**Overview of density of states near the Fermi level and density in crystals of three elements**

The density of states near the Fermi level and density shown here for 12 crystals of three elements come from PBE+D3(BJ) calculations run in CP2K.

| crystal | DOS within 0.2 eV of the Fermi level (states/eV per atom) | density (g/cm³) |
|---|---|---|
| Ga2SbP (R3m) | 0.0 | 4.9 |
| LaAl2Ge2 (P-3m1) | 0.4 | 5.1 |
| Cu2AsCl (P3m1) | 0.3 | 5.4 |
| BPTe4 (I222) | 0.3 | 5.4 |
| CaCdGe (P-62m) | 0.1 | 5.5 |
| NaPbAs (P4/nmm) | 0.3 | 5.7 |
| Ba3Ca2Bi3 (P-4m2) | 0.6 | 5.8 |
| In2BSb3 (Imm2) | 0.1 | 5.9 |
| CuAgN (P6_3/mmc) | 0.6 | 8.0 |
| GePb4C3 (P-43m) | 0.1 | 8.7 |
| AuBiH4 (Cmmm) | 0.2 | 8.8 |
| AgAu2Sb (P-6m2) | 0.5 | 11.9 |

For this set of crystals, density and density of states near the Fermi level vary without any clear connection.